Computed formation energy, volume per atom, Poisson's ratio and Young's modulus for a set of crystals of three elements

The table contains 9 crystals of three elements. For each crystal it shows the formation energy, volume per atom, Poisson's ratio and Young's modulus, calculated with r2SCAN+D3(BJ) in the unnamed plane-wave code.

```
crystal,formation energy (eV/atom),volume per atom (Å³),Poisson's ratio,Young's modulus (GPa)
H16Se2C11 (P-1),-0.08,9.3,0.326,12
Te2H16C11 (P-1),-0.04,10.3,0.313,11
H6Se4C13 (P-1),0.18,13.7,0.319,13
Ta2AsP (Pc),-0.85,16.3,0.252,308
NbMoS4 (P-6m2),-1.15,18.6,0.258,84
W2TeS3 (Pmn2_1),-0.74,19.9,0.206,96
Ti3Te4S2 (P1),-0.95,25.2,0.281,42
Th2SeS5 (Pm),-1.81,26.4,0.290,41
BiTeS2 (C2),-0.23,30.0,0.315,22
```

The Young's modulus is highest for Ta2AsP, at 308 GPa, and lowest for Te2H16C11, at 11 GPa. The table shows a tendency for the Poisson's ratio to decrease as the Young's modulus increases. Some crystals do not fit this tendency.

Compare H6Se4C13 and Te2H16C11. H6Se4C13 has the higher Young's modulus, 13 GPa against 11 GPa. Its Poisson's ratio, however, is higher: 0.319 against 0.313. For the 3 crystals that contain carbon, the mean Young's modulus is 12 GPa, compared with 99 GPa for the others.